Calculated surface energy and work function for films with (110) faces

This table holds surface energy and work function for 17 films with (110) faces, each obtained from PBEsol calculations run in VASP.

| crystal | crystal structure | film | surface energy (J/m²) | work function (eV) |
|---|---|---|---|---|
| IrRu(110) | P4/mmm | 9.5 Å | 3.54 | 5.3 |
| PtRu2(110) | C2/m | 7.8 Å | 3.16 | 4.7 |
| SrB6(110) | Pm-3m | 11.8 Å | 3.05 | 5.0 |
| TaVRu2(110) | P4/mmm | 8.3 Å | 2.94 | 4.8 |
| Mn2ZnAl(110) | P4/mmm | 5.7 Å | 2.04 | 4.4 |
| Cu(110) | fcc | 7.5 Å | 1.89 | 4.6 |
| MgFeCuMo(110) | P4mm | 7.5 Å | 1.66 | 4.0 |
| VNiP(110) | half-Heusler | 5.7 Å | 1.58 | 4.6 |
| Ti5Te2Se2(110) | C2/m | 10.0 Å | 1.43 | 3.6 |
| HfTi2CN2(110) | I4/mmm | 8.8 Å | 1.41 | 3.1 |
| ZrHfSi2(110) | P4/mmm | 8.0 Å | 1.26 | 4.6 |
| LiGa2Ir(110) | Heusler | 10.6 Å | 1.15 | 4.4 |
| Al2CuAg(110) | Pmmm | 8.2 Å | 1.06 | 4.5 |
| LiCdAg2(110) | Heusler | 4.6 Å | 0.80 | 3.8 |
| SrCd(110) | CsCl type | 8.4 Å | 0.61 | 2.9 |
| Ca(110) | fcc | 13.5 Å | 0.60 | 2.8 |
| AuSn(110) | CsCl type | 14.8 Å | 0.50 | 4.4 |

Crystals with a higher surface energy mostly have a larger work function as well. The trend breaks for HfTi2CN2(110) and AuSn(110). Although the surface energy of HfTi2CN2(110) is higher, at 1.41 J/m² against 0.50 J/m², its work function of 3.1 eV is smaller than the 4.4 eV of AuSn(110). The 3 crystals that contain ruthenium have a mean surface energy of 3.21 J/m², the others one of 1.36 J/m². IrRu(110) has the highest surface energy in the table, 3.54 J/m², and AuSn(110) the lowest, 0.50 J/m².